**Comparing band gap, ionisation energy and electron affinity among sheets that contain tin**

The following table gives calculated values for the band gap, ionisation energy and electron affinity of 7 sheets that contain tin. The calculations were carried out in VASP with HSEsol. These calculations start from crystal structures that had been relaxed with rev-vdW-DF2.

```json
[
  {"crystal": "SnSe", "form": "2 layers", "band gap (eV)": 1.215, "ionisation energy (eV)": 4.747, "electron affinity (eV)": 3.53},
  {"crystal": "SnTe", "form": "3 layers", "band gap (eV)": 0.152, "ionisation energy (eV)": 4.351, "electron affinity (eV)": 4.20},
  {"crystal": "GeSnSb4Te8", "form": "2 layers", "band gap (eV)": 0.562, "ionisation energy (eV)": 4.820, "electron affinity (eV)": 4.26},
  {"crystal": "SnSb2Te4", "form": "2 layers", "band gap (eV)": 0.522, "ionisation energy (eV)": 4.959, "electron affinity (eV)": 4.44},
  {"crystal": "PtSnSe4", "form": "2 layers", "band gap (eV)": 1.232, "ionisation energy (eV)": 6.006, "electron affinity (eV)": 4.78},
  {"crystal": "NiSnBr6", "form": "single layer", "band gap (eV)": 2.768, "ionisation energy (eV)": 7.735, "electron affinity (eV)": 4.97},
  {"crystal": "ZrSnS4", "form": "2 layers", "band gap (eV)": 0.974, "ionisation energy (eV)": 7.197, "electron affinity (eV)": 6.22}
]
```

In most cases, a crystal whose ionisation energy is higher also has an electron affinity that is larger. Not every crystal fits this picture. For SnSe the ionisation energy is 4.747 eV, which is higher than the 4.351 eV of SnTe, but for SnTe the electron affinity is 4.20 eV, and that of SnSe, 3.53 eV, is smaller. Among these crystals, the electron affinity is largest for ZrSnS4 and smallest for SnSe, with values of 6.22 eV and 3.53 eV respectively.